# Results for films with (11-20) faces: minimum direct gap, ionisation energy and surface energy

Using the unnamed code, r2SCAN calculations were carried out for 17 films with (11-20) faces. The table holds their calculated minimum direct gap, ionisation energy and surface energy.

```
crystal	crystal structure	film	minimum direct gap (eV)	ionisation energy (eV)	surface energy (J/m²)
AlBPN(11-20)	P3m1	9.5 Å	1.95	5.2	1.379
MgSe(11-20)	wurtzite	10.6 Å	3.50	6.5	0.511
MgCdSe2(11-20)	R3m	8.6 Å	2.48	6.3	0.441
Zn5Te3S2(11-20)	R3m	6.1 Å	2.36	5.7	0.309
MgSiO3(11-20)	R-3	9.4 Å	4.38	7.0	1.574
AlGaPN(11-20)	R3m	8.6 Å	0.66	4.8	0.420
NaTaO3(11-20)	R3c	11.0 Å	3.57	6.9	1.243
CsCd4P3(11-20)	R-3m	8.7 Å	0.87	4.2	0.438
Mg2CdHgTe4(11-20)	P3m1	4.6 Å	2.61	5.8	0.238
Mg2Hg2SeS3(11-20)	R3m	6.3 Å	2.07	6.1	0.441
ZnSe(11-20)	R3m	6.0 Å	2.65	6.1	0.429
ScInN2(11-20)	R-3m	6.5 Å	0.35	4.4	2.195
BaAgP(11-20)	P6_3/mmc	11.1 Å	0.52	3.4	0.835
InGaZnO4(11-20)	R3m	8.2 Å	2.05	6.2	1.248
LiTaO3(11-20)	R3c	10.4 Å	4.02	7.1	1.414
MgZn2N2(11-20)	P-3m1	9.9 Å	0.77	4.5	1.683
InP(11-20)	wurtzite	10.4 Å	1.67	5.5	0.653
```

MgSiO3(11-20) had the largest minimum direct gap, at 4.38 eV, and ScInN2(11-20) the smallest, at 0.35 eV. Where the minimum direct gap was larger, the ionisation energy was usually higher too. Against this, Mg2CdHgTe4(11-20) had a larger minimum direct gap than InGaZnO4(11-20) (2.61 eV and 2.05 eV), while its ionisation energy was lower (5.8 eV and 6.2 eV). The comparison of CsCd4P3(11-20) with AlGaPN(11-20) also went against the tendency: with the larger minimum direct gap of the two (0.87 eV against 0.66 eV), CsCd4P3(11-20) still had the lower ionisation energy (4.2 eV against 4.8 eV).